We calculated the density of states near the Fermi level, outward shift of the neighbours and maximum shift of a host atom of 6 point defects in crystals that contain oxygen with LDA, using VASP, and the results are listed below.

```
crystal   crystal structure                                      defect  DOS within 0.4 eV of the Fermi level (states/eV per atom)  mean outward shift of neighbours (Å)  max. shift of a host atom (Å)
HfTi2N2O               I4mm         Ti-on-Hf antisite, cell of 30 atoms                                                        0.5                                −0.035                          0.072
Bi2TeO2              I4/mmm         Te-on-Bi antisite, cell of 25 atoms                                                        0.1                                −0.119                          0.124
BaCu3O4                Cmmm  Cu vacancy (site 1 of 2), cell of 31 atoms                                                        0.3                                 0.126                          0.128
CaCuO2               P4/mmm         Cu-on-Ca antisite, cell of 32 atoms                                                        0.3                                −0.007                          0.147
PbGeO3     cubic perovskite         Ge-on-Pb antisite, cell of 40 atoms                                                        0.0                                −0.014                          0.183
CuSnO2                   Pm  Sn vacancy (site 3 of 3), cell of 23 atoms                                                        0.4                                 0.129                          0.316
```

The largest outward shift of the neighbours in the table belongs to the Sn vacancy in CuSnO2 (0.129 Å). The smallest outward shift of the neighbours belongs to the Te-on-Bi antisite in Bi2TeO2 (−0.119 Å). Crystals with a larger maximum shift of a host atom tend to have a larger outward shift of the neighbours as well, though not in every case. Not every pair follows this. For the Ge-on-Pb antisite in PbGeO3 the maximum shift of a host atom is 0.183 Å and the outward shift of the neighbours is −0.014 Å. For the Cu vacancy in BaCu3O4 they are 0.128 Å and 0.126 Å. So the larger maximum shift of a host atom here comes with the smaller outward shift of the neighbours. Crystals that contain copper (3 of them) have a mean outward shift of the neighbours of 0.083 Å, whereas the other crystals average −0.056 Å.